This entry covers 12 point defects in crystals that contain niobium. Their distance to the site's neighbours and change in volume per atom were calculated with SevenNet-l3i5, using SevenNet.

| crystal | crystal structure | defect | mean distance to neighbours (Å) | change in volume (%) |
|---|---|---|---|---|
| TaNb4CN4 | P-6m2 | S-doped, cell of 40 atoms | 2.390 | 1.716 |
| NbCoPb | half-Heusler | Zr-doped, cell of 24 atoms | 2.654 | 0.780 |
| TaNb2VO10 | Amm2 | 25% Ti | 1.917 | -0.679 |
| HfNb3Mo2N6 | P3m1 | Cr-doped, cell of 48 atoms | 2.320 | -0.163 |
| Ti4NbAl2C3 | R3m | P-doped, cell of 40 atoms | 2.353 | 2.098 |
| NbRu3 | P4/mmm | 16.7% Cu, −1.6% biaxial strain in the (001) plane | 2.735 | -1.760 |
| TaNbP2 | Imm2 | 12.5% As | 2.584 | 1.335 |
| TaNbC2 | P-6m2 | O-doped, cell of 32 atoms | 2.214 | -0.862 |
| Nb3Pt | Pm-3n | Pd-doped, cell of 32 atoms | 2.922 | -0.009 |
| Nb3As | Pm-3n | 12.5% Ge | 2.888 | 0.082 |
| Zr2NbCN2 | Imm2 | O-doped, cell of 30 atoms | 2.372 | 0.118 |
| TaNbCoRu5 | Immm | V-doped, cell of 32 atoms | 2.678 | -1.043 |

These data show no clear trend of change in volume per atom with distance to the site's neighbours. The mean distance to the site's neighbours is 2.332 Å for the 4 crystals that contain carbon. It is 2.587 Å for the remaining ones.